Calculated gap between filled and empty levels, maximum atomic spin moment, outward shift of the neighbours and maximum shift of a host atom of point defects in crystals that contain sulfur

Below are the gap between filled and empty levels, maximum atomic spin moment, outward shift of the neighbours and maximum shift of a host atom of 8 point defects in crystals that contain sulfur. All values come from rVV10 calculations run in the unnamed code.

| crystal | crystal structure | defect | gap between filled and empty levels (eV) | max. spin moment of an atom (μB) | mean outward shift of neighbours (Å) | max. shift of a host atom (Å) |
|---|---|---|---|---|---|---|
| P2S7 | P-1 | P vacancy (site 1 of 2), cell of 35 atoms | 0.44 | 0.29 | -0.36 | 1.751 |
| CoC2S2N2 | C2/m | C-on-S antisite, cell of 28 atoms | 0.08 | 1.27 | -0.15 | 0.396 |
| NiPS3 | C2/m | S vacancy (site 2 of 2), cell of 29 atoms | 0.08 | 1.16 | -0.19 | 0.329 |
| CrSBr | Pmmn | Cr vacancy, cell of 35 atoms | 0.04 | 2.68 | 0.10 | 0.250 |
| CrPS4 | C2/m | Cr vacancy, cell of 35 atoms | 0.00 | 2.53 | 0.10 | 0.263 |
| Ti2Sn3Se2S8 | P3m1 | Sn-on-Ti antisite (site 2 of 2), cell of 45 atoms | 0.00 | 0.03 | 0.13 | 0.136 |
| W4Te5S3 | P3m1 | S vacancy (site 2 of 3), cell of 47 atoms | 0.00 | 0.02 | -0.06 | 0.060 |
| Mo2TeS3 | P3m1 | Mo-on-Te antisite, cell of 24 atoms | 0.00 | 1.27 | -0.06 | 0.079 |

Broadly speaking, the crystals whose gap between filled and empty levels is larger are the ones whose outward shift of the neighbours is smaller. For the Cr vacancy in CrSBr against the S vacancy in W4Te5S3 it works the other way: the larger gap between filled and empty levels belongs to the Cr vacancy in CrSBr (0.04 eV against 0.00 eV), but the outward shift of the neighbours of the Cr vacancy in CrSBr is larger (0.10 Å against -0.06 Å). For the outward shift of the neighbours, the range runs from -0.36 Å for the P vacancy in P2S7 up to 0.13 Å for the Sn-on-Ti antisite in Ti2Sn3Se2S8.